The table below lists the ionisation energy, minimum direct gap, mean nearest-neighbour distance and surface energy I have calculated so far for 12 films with (100) faces, using PBEsol in Quantum ESPRESSO 7.5.

| crystal | crystal structure | film | ionisation energy (eV) | minimum direct gap (eV) | mean nearest-neighbour distance (Å) | surface energy (J/m²) |
|---|---|---|---|---|---|---|
| NaMgF3(100) | Pnma | 8.2 Å | 8.1 | 5.87 | 2.0071 | 0.69 |
| GeO2(100) | rutile | 4.4 Å | 8.6 | 2.80 | 1.8219 | 1.00 |
| LaGaO3(100) | Pnma | 8.3 Å | 6.0 | 2.70 | 2.0244 | 1.18 |
| MgSiN2(100) | Pna2_1 | 5.3 Å | 4.9 | 2.43 | 1.7448 | 1.86 |
| LaInO3(100) | Pnma | 11.9 Å | 5.8 | 2.25 | 2.1728 | 1.06 |
| GaAlN2(100) | P-4m2 | 11.0 Å | 5.7 | 2.23 | 1.8813 | 2.18 |
| TiO2(100) | P4_2/mnm | 11.5 Å | 7.6 | 2.12 | 1.8711 | 0.86 |
| Zn3Se2S(100) | Cmc2_1 | 11.7 Å | 5.9 | 2.10 | 2.3435 | 0.38 |
| ZnSn2O3(100) | C2/m | 13.3 Å | 4.8 | 1.82 | 2.0639 | 0.52 |
| GaIn2As3(100) | I-4m2 | 4.2 Å | 5.1 | 1.11 | 2.5074 | 0.48 |
| Sr4Sb2O(100) | I4/mmm | 4.9 Å | 3.1 | 0.82 | 2.7773 | 0.64 |
| ScBS3(100) | I-4m2 | 6.8 Å | 6.1 | 0.20 | 2.0643 | 0.48 |

On the whole, a smaller mean nearest-neighbour distance is mostly found in the crystals whose surface energy is higher. The trend does not hold for LaGaO3(100) and TiO2(100). Although the surface energy of LaGaO3(100) is higher (1.18 J/m² compared with 0.86 J/m²), its mean nearest-neighbour distance of 2.0244 Å is larger than the 1.8711 Å of TiO2(100). GaAlN2(100) comes out with the highest surface energy in the table, 2.18 J/m², while the lowest surface energy, 0.38 J/m², belongs to Zn3Se2S(100).